We used Quantum ESPRESSO with PBEsol to calculate the change in volume per atom, distance to the site's neighbours and density of states near the Fermi level of 11 point defects in crystals that contain ruthenium. The table shows the values.

| crystal | crystal structure | defect | change in volume (%) | mean distance to neighbours (Å) | DOS within 0.4 eV of the Fermi level (states/eV per atom) |
|---|---|---|---|---|---|
| RuWO5 | Amm2 | 5% F | 0.83 | 2.1399 | 0.2 |
| Al10Cu4Ru | R-3m | 10% Cd | 2.39 | 2.5867 | 0.3 |
| Al2CuRu | P4/mmm | Cd-doped, cell of 32 atoms | 1.56 | 2.6497 | 0.4 |
| Al6Cu2Ru | Cmmm | 8.33% Pb | 3.70 | 2.6495 | 0.4 |
| RuO2 | I4_1/amd | 10% Sb | 1.47 | 2.0456 | 0.6 |
| CuRu3 | P-6m2 | 25% Ag | 2.23 | 2.7003 | 0.7 |
| LaRu3Si2 | P6/mmm | 8.33% Sb | 1.61 | 2.6076 | 0.8 |
| TaRuWMo | F-43m | Au-doped, cell of 32 atoms | 0.81 | 2.7789 | 0.8 |
| Ir3Ru7 | P3m1 | 14.3% Mn | -1.91 | 2.5979 | 0.9 |
| Nb2Co3Ru3 | P-4m2 | 16.7% Au | 1.34 | 2.6827 | 1.0 |
| PtRu3 | P-6m2 | 16.7% Ag, −1% biaxial strain in the (0001) plane | 2.74 | 2.7721 | 1.1 |

The change in volume per atom ranges from -1.91 % for Ir3Ru7 with 14.3% Mn to 3.70 % for Al6Cu2Ru with 8.33% Pb. Across the table, the change in volume per atom does not predict the density of states near the Fermi level in any clear way. Averaged over the 4 crystals that contain copper, the change in volume per atom is 2.47 %. The other crystals average 0.98 %.